Calculations with r2SCAN+rVV10 in VASP 6.6.1 give the maximum atomic spin moment and density of states near the Fermi level of the 14 crystals of three elements listed below. Before these calculations, all structures were relaxed with a different method, PBEsol.

```
crystal          structure  max. spin moment of an atom (μB)  DOS within 0.2 eV of the Fermi level (states/eV per atom)
Co2NiCu             I4/mmm                              1.90                                                       0.92
NdCrO3    cubic perovskite                              2.92                                                       1.48
LaMnSi2               Cmcm                              2.24                                                       0.31
Fe2Co3Pt             P-3m1                              2.91                                                       0.75
Mn3Zn2Au              Cmmm                              3.83                                                       0.43
MnZn2Au             P4/mmm                              3.33                                                       0.49
AlCo2Cu             P4/mmm                              1.17                                                       0.81
AlFeCo2            Heusler                              2.89                                                       0.23
CrGe2S3               Immm                              3.73                                                       0.25
TiIn3O6                 R3                              0.49                                                       0.29
Fe2CoRh               Cmmm                              3.16                                                       0.65
CeCoSi              P4/nmm                              0.67                                                       1.01
MnPdSi               P-62m                              3.03                                                       0.52
Mg4VN4               P-43m                              1.11                                                       0.31
```

The highest density of states near the Fermi level belongs to NdCrO3 (1.48 states/eV per atom), the lowest density of states near the Fermi level to AlFeCo2 (0.23 states/eV per atom). Sorting by maximum atomic spin moment leaves the density of states near the Fermi level without a recognisable pattern.